Here are the calculated density of states near the Fermi level and work function of 10 films with (100) faces that contain silicon. Method: PBEsol, run in VASP 6.6.1. Before the calculations, the structures were relaxed with PBE.

```
crystal	crystal structure	film	DOS within 0.2 eV of the Fermi level (states/eV per atom)	work function (eV)
Pd2SiGe(100)	Pmma	9.8 Å	0.24	4.8
HfPtSi2(100)	Pmn2_1	8.2 Å	0.39	4.3
WMoSi4(100)	Cmmm	9.1 Å	0.48	4.4
HfTiSi2(100)	–	7 Å, Hf at the surface	0.57	3.8
ZrTiSi2(100)	Pmn2_1	7.5 Å	0.60	3.8
CoNiSiGe(100)	P2_1	4.6 Å	0.63	4.8
TiSi2(100)	Fddd	4.8 Å	0.64	3.9
TaWSi2Ge2(100)	C2/m	8.2 Å	0.69	4.4
TaWSi4(100)	Cmmm	6.9 Å	0.72	4.3
TiSiGe(100)	Fdd2	6.2 Å	0.78	4.1
```

There is no clear trend between work function and density of states near the Fermi level among these crystals. TiSiGe(100) has the highest density of states near the Fermi level, at 0.78 states/eV per atom. Pd2SiGe(100) has the lowest density of states near the Fermi level, at 0.24 states/eV per atom.